The mean nearest-neighbour distance, maximum zone-centre phonon frequency without LO shift and minimum optical phonon frequency of 19 crystals of space group Amm2 were computed in tblite at the GFN1-xTB level and are listed here. The mean atomic mass column is derived from each formula rather than computed.

```
crystal	mean nearest-neighbour distance (Å)	max. phonon at Γ, no LO shift (cm⁻¹)	min. optical phonon at Γ (cm⁻¹)	mean atomic mass (u)
Ge5C3	2.029	629	-780	50
GaB5P2N4	1.584	1312	-310	20
AlB5As6	1.967	945	-252	44
AlB5P2N4	1.569	1341	-249	17
ZrTi7N4	2.014	408	-125	40
Ge15C	2.391	428	-118	69
Ti3MoCN3	2.057	552	-114	37
Ge7C	2.297	401	-109	65
In4SbAsP2	2.616	322	-29	90
AlGa3SbAs3	2.497	292	22	73
Al2Ga2SbP3	2.420	377	31	51
GaAl3As4	2.426	344	40	56
Ga3AlAs4	2.458	317	43	67
Si5Sn	2.426	483	49	43
Al8As5P3	2.387	411	56	43
CoRu7	2.631	222	99	96
ZrSi3C4	1.957	745	115	28
B4AsP3	1.988	762	157	26
GeSnC14	1.623	1235	181	22
```

As the mean nearest-neighbour distance increases, the maximum zone-centre phonon frequency without LO shift mostly decreases. Si5Sn and Ge7C run against this tendency: Si5Sn has the larger mean nearest-neighbour distance (2.426 Å against 2.297 Å), yet its maximum zone-centre phonon frequency without LO shift is higher, 483 cm⁻¹ against 401 cm⁻¹. Another case runs against the trend. Ge15C has a larger mean nearest-neighbour distance than ZrTi7N4, 2.391 Å against 2.014 Å, but its maximum zone-centre phonon frequency without LO shift of 428 cm⁻¹ is higher than the 408 cm⁻¹ of ZrTi7N4. Any negative phonon frequency listed here is an imaginary frequency, so the structure is not stable in this form.